For 8 crystals with the rock-salt structure, the density and lattice parameter a were calculated with RPBE+D4, using the unnamed code, and are collected in the table below. The mean atomic mass is not a result of the calculations. It follows directly from the chemical formula.

```
crystal  density (g/cm³)   a (Å)  mean atomic mass (u)
FeO                 6.06  4.2869                 35.92
ZrN                 7.37  4.5596                 52.62
ZrC                 6.67  4.6842                 51.62
CdO                 8.02  4.7376                 64.20
HgS                 9.42  5.4733                116.33
KBr                 2.57  6.7525                 59.50
KI                  2.98  7.1785                 83.00
CsI                 3.48  7.9116                129.91
```

Crystals with a higher mean atomic mass tend to have a larger lattice parameter a as well, though not without exception. Compare ZrN with ZrC: the mean atomic mass is higher for ZrN (52.62 u) than for ZrC (51.62 u), while the lattice parameter a of ZrN (4.5596 Å) is smaller than that of ZrC (4.6842 Å). This is an exception to the tendency. No crystal in the table has a lattice parameter a above that of CsI, which is 7.9116 Å, and none has one below that of FeO, which is 4.2869 Å.